**Calculated change in volume per atom and distance to the site's neighbours of point defects in crystals that contain tin**

The calculations used PBEsol as implemented in the unnamed plane-wave code. They were carried out for 20 point defects in crystals that contain tin. The table gives the resulting change in volume per atom and distance to the site's neighbours.

| crystal | crystal structure | defect | change in volume (%) | mean distance to neighbours (Å) |
|---|---|---|---|---|
| SiSn6O8 | F-43m | Ga-doped, cell of 30 atoms | -2.261 | 1.90 |
| NbSnS2 | P6_3/mmc | N-doped, cell of 32 atoms | -1.353 | 2.13 |
| ZnSnP2 | I-42d | Pd-doped, cell of 32 atoms | -2.211 | 2.32 |
| Ge7SnC4 | Cm | 25% Ga | 9.924 | 2.36 |
| BaSnO3 | cubic perovskite | 8.33% S | 6.490 | 2.36 |
| Si5Ge7Sn2 | R3m | Ga-doped, cell of 42 atoms | -0.082 | 2.44 |
| Si2Ge3Sn | I-4m2 | 10% Ga, +1% biaxial strain in the (001) plane | 0.173 | 2.47 |
| CdAg2SnSe2S2 | Fmm2 | As-doped, cell of 32 atoms | 0.456 | 2.55 |
| BeSnAs2 | I-42d | 25% In | -0.376 | 2.62 |
| CoCu2SnS4 | I-42m | Sb-doped, cell of 32 atoms | 4.288 | 2.62 |
| Cu2ZnSnSe4 | I-42m | Pb-doped, cell of 40 atoms | 0.653 | 2.71 |
| In3Au4Sn3 | P3m1 | 8.33% Pt | -0.987 | 2.78 |
| Sn4As3 | R-3m | Si-doped, cell of 28 atoms | -0.886 | 2.79 |
| ZrHfSn | P-62m | Na-doped, cell of 27 atoms | 0.217 | 2.79 |
| SnS2 | Fd-3m | Ge-doped, cell of 24 atoms | -0.410 | 2.87 |
| SnTe | rock salt | Ge-doped, cell of 32 atoms | -2.296 | 2.91 |
| Sn3PbTe4 | Cmmm | As-doped, cell of 32 atoms | -1.920 | 2.95 |
| Sn2SeS3 | R-3m | Bi-doped, cell of 24 atoms | 0.152 | 3.09 |
| Ba5Ga5Sn | P-6m2 | Sr-doped, cell of 33 atoms | -0.610 | 3.50 |
| La3SnO3 | C2/m | Ga-doped, cell of 28 atoms | -0.919 | 3.82 |

The change in volume per atom ranges from -2.296 % for Ge-doped SnTe to 9.924 % for Ge7SnC4 with 25% Ga. The distance to the site's neighbours and the change in volume per atom show no clear relation in this table. Pd-doped ZnSnP2 and Ge7SnC4 with 25% Ga have nearly the same distance to the site's neighbours, 2.32 Å and 2.36 Å. Their changes in volume per atom differ clearly, -2.211 % against 9.924 %. The 3 crystals that contain germanium have a mean change in volume per atom of 3.338 %. The others have a mean of -0.116 %.